Calculated density, lattice parameter a and elastic constant C12 of crystals with the half-Heusler structure that contain lead

With PBEsol in VASP 6.6.1, the density, lattice parameter a and elastic constant C12 were calculated for 8 crystals with the half-Heusler structure that contain lead. The table collects the results.

| crystal | density (g/cm³) | a (Å) | C12 (GPa) |
|---|---|---|---|
| NbCoPb | 11.166 | 5.98 | 95.9 |
| NbRhPb | 11.181 | 6.21 | 122.9 |
| HfPdPb | 12.698 | 6.36 | 97.0 |
| CdPtPb | 12.394 | 6.51 | 72.3 |
| YZnPb | 8.188 | 6.64 | 40.1 |
| YAuPb | 10.717 | 6.74 | 59.7 |
| YGaPb | 7.646 | 6.82 | 44.0 |
| YCdPb | 8.113 | 6.94 | 47.5 |

Sorting by density brings out a trend: the elastic constant C12 is mostly higher where the density is higher, even if not in every case. For HfPdPb and NbRhPb the tendency is reversed: density 12.698 g/cm³ against 11.181 g/cm³, elastic constant C12 97.0 GPa against 122.9 GPa, so HfPdPb has the higher density but the lower elastic constant C12.

Of all entries, HfPdPb has the highest density (12.698 g/cm³) and YGaPb the lowest (7.646 g/cm³). A mean density of 8.666 g/cm³ is found for the 4 crystals that contain yttrium, and one of 11.860 g/cm³ for all others.